We calculated the density of states near the Fermi level, density and volume per atom for 10 crystals of two elements with GAM in VASP 6.6.1, and the results are listed below.

```
crystal,DOS within 0.2 eV of the Fermi level (states/eV per atom),density (g/cm³),volume per atom (Å³)
TiP (rock salt),0.63,4.469,14.65
RuS2 (rutile),0.45,5.178,17.66
RuSe2 (rutile),0.61,6.739,21.27
RuO2 (rutile),0.64,6.765,10.89
IrSe2 (rutile),1.23,8.928,21.71
IrO2 (rutile),0.56,11.294,10.99
VPt (CsCl type),1.49,13.107,15.58
NbPt (CsCl type),1.60,13.916,17.18
HfIr (P4/mmm),0.80,17.622,17.47
TaPt2 (I4/mmm),0.45,19.264,16.41
```

The largest volume per atom belongs to IrSe2 (21.71 Å³), and the smallest to RuO2 (10.89 Å³). If you compare the volume per atom with the density of states near the Fermi level, no clear pattern shows up in this table. Look at the series RuO2 10.89 Å³, RuS2 17.66 Å³, RuSe2 21.27 Å³. Only one element is swapped, each time for the next one down its group, and the volume per atom goes up every time. A similar volume per atom does not mean a similar density of states near the Fermi level: NbPt and HfIr have 17.18 Å³ and 17.47 Å³, but 1.60 states/eV per atom and 0.80 states/eV per atom.